We calculated the band gaps of 7 crystals of two elements with HSE03, using VASP 6.6.1. The results are collected in the table. The crystal structures had been relaxed with r2SCAN before these calculations. The mean atomic mass was not a result of the calculations. It follows from the formula.

| crystal | structure | band gap (eV) | mean atomic mass (u) |
|---|---|---|---|
| Ta2Se5 | Cmmm | 0.0 | 108.11 |
| Mg2Si | antifluorite | 0.4 | 25.56 |
| PdP2 | Pa-3 | 0.2 | 56.12 |
| ZrB2 | P6/mmm | 0.0 | 37.61 |
| PtP2 | Pa-3 | 1.5 | 85.68 |
| NiP2 | Pa-3 | 0.0 | 40.21 |
| SnO2 | P4_2/nmc | 2.3 | 50.24 |

In the series NiP2 0.0 eV, PdP2 0.2 eV, PtP2 1.5 eV, where one element moved down its group, the band gap increased at every step. Across the table, the mean atomic mass gave no clear indication of the band gap.